Crystals of space group P3m1: formation energy, transverse speed of sound, elastic constant C12 and Poisson's ratio

Below are formation energy, transverse speed of sound, elastic constant C12 and Poisson's ratio of 17 crystals of space group P3m1, all computed with PBEsol in the unnamed plane-wave code.

| crystal | formation energy (eV/atom) | transverse speed of sound (km/s) | C12 (GPa) | Poisson's ratio |
|---|---|---|---|---|
| TaMo2CN2 | -0.6413 | 4.422 | 191.84 | 0.2521 |
| AgRhRu2 | 0.1911 | 2.945 | 189.35 | 0.3108 |
| HfNbWC3 | -0.5295 | 4.106 | 155.33 | 0.2324 |
| TiNb2GeC4 | 0.1430 | 2.888 | 135.85 | 0.3812 |
| ZrNbN | -1.1481 | 3.608 | 133.74 | 0.2999 |
| MgZn5O6 | -1.6664 | 2.807 | 119.86 | 0.3658 |
| TiTaMoP3 | -0.9818 | 3.813 | 113.63 | 0.2544 |
| ZrTa3Al2C2 | -0.6204 | 3.505 | 106.37 | 0.2283 |
| GaCuAg | 0.0202 | 1.754 | 103.97 | 0.3865 |
| Al3CuPt | -0.6049 | 3.191 | 92.64 | 0.2662 |
| Ti3NbAl2N2 | -1.1839 | 4.898 | 92.39 | 0.2166 |
| MgCdO2 | -1.7958 | 2.393 | 82.57 | 0.3773 |
| GaBSb2 | 0.2921 | 2.568 | 46.81 | 0.2625 |
| Ga3As2P | -0.3339 | 3.063 | 43.58 | 0.2416 |
| Al6SbAs5 | -0.3634 | 3.121 | 42.98 | 0.2688 |
| AlGaBiAs | -0.0804 | 2.079 | 38.24 | 0.2921 |
| Al2InSbAs2 | -0.2128 | 2.481 | 37.38 | 0.2879 |

The transverse speed of sound is mostly lower where the Poisson's ratio is higher. Compare TiNb2GeC4 with AlGaBiAs. With 0.3812, TiNb2GeC4 has the higher Poisson's ratio (against 0.2921), yet its transverse speed of sound of 2.888 km/s is higher than the 2.079 km/s of AlGaBiAs. The tendency also fails for ZrNbN and GaBSb2. Although the Poisson's ratio of ZrNbN is higher (0.2999 against 0.2625), its transverse speed of sound is higher (3.608 km/s against 2.568 km/s). Transverse speed of sound ranges from 1.754 km/s for GaCuAg to 4.898 km/s for Ti3NbAl2N2.